## The minimum direct gap, effective hole mass and mean nearest-neighbour distance of crystals that contain silicon

The table below gives the minimum direct gap, effective hole mass and mean nearest-neighbour distance of 12 crystals that contain silicon, calculated with LDA in VASP 6.6.1.

```
crystal        structure  minimum direct gap (eV)  hole mass (mₑ)  mean nearest-neighbour distance (Å)
SiGeO4                Pc                     4.64           3.617                                1.640
Si2SnO6               C2                     3.55           2.961                                1.654
Si2N2O            Cmc2_1                     4.95           2.362                                1.662
SiGe3O8               C2                     3.50           2.403                                1.707
Si2GeN4               Pm                     3.85           1.181                                1.741
ZrHfIn4Si2O14         Cm                     2.82           2.537                                1.825
Mg2SiSnN4            I-4                     2.58           1.066                                1.873
TiSi2C3             P3m1                     1.12           0.820                                1.901
ZrSi5C6             P3m1                     0.68           0.264                                1.902
Ag2SiTeO6             R3                     0.46           1.718                                1.915
TiSiC2               R3m                     1.33           1.378                                1.918
MgSiP2            Pna2_1                     1.77           0.436                                2.300
```

On the whole, a larger mean nearest-neighbour distance goes with a smaller effective hole mass. Compare Ag2SiTeO6 with Mg2SiSnN4: the mean nearest-neighbour distance is 1.915 Å for Ag2SiTeO6 and 1.873 Å for Mg2SiSnN4, so larger for Ag2SiTeO6, whereas the effective hole mass of Ag2SiTeO6, 1.718 mₑ, is larger than that of Mg2SiSnN4, 1.066 mₑ.

The comparison of TiSiC2 with TiSi2C3 gives a further exception. The mean nearest-neighbour distance is 1.918 Å for TiSiC2 and 1.901 Å for TiSi2C3, so TiSiC2 has the larger mean nearest-neighbour distance, yet its effective hole mass of 1.378 mₑ is larger than the value of 0.820 mₑ for TiSi2C3. The mean nearest-neighbour distance of ZrSi5C6, 1.902 Å, is close to that of Ag2SiTeO6, 1.915 Å. Their effective hole masses, however, are 0.264 mₑ and 1.718 mₑ.